This table gives calculated values of the effective hole mass and mean nearest-neighbour distance for 14 crystals that contain bromine. All values come from PBE+D3 calculations run in SIESTA.

| crystal | hole mass (mₑ) | mean nearest-neighbour distance (Å) |
|---|---|---|
| RbBr (rock salt) | 1.5 | 3.5073 |
| K3LiBr4 (Pm-3m) | 1.3 | 3.2165 |
| K2SnPbBr6 (P4/mmm) | 0.1 | 3.1492 |
| KLiBr2 (P4/mmm) | 1.1 | 3.0866 |
| NaBr (rock salt) | 1.0 | 2.9849 |
| Cs2CdSnBr5Cl (Amm2) | 0.2 | 2.9756 |
| KLi3Br4 (Pm-3m) | 1.0 | 2.9341 |
| BaBrF (P4/nmm) | 1.1 | 2.9012 |
| NaAgBrCl (R3m) | 1.2 | 2.8351 |
| BiSBr (Pnma) | 1.0 | 2.8024 |
| LiBr (rock salt) | 1.0 | 2.7163 |
| BaCaBr2F2 (R3m) | 1.8 | 2.6331 |
| MgHgBr4 (P-4m2) | 1.2 | 2.6147 |
| AuBr (P4_2/ncm) | 0.7 | 2.5188 |

If you sort the crystals by effective hole mass, the mean nearest-neighbour distance column shows no clear pattern. The largest mean nearest-neighbour distance in the table belongs to RbBr and the smallest mean nearest-neighbour distance to AuBr.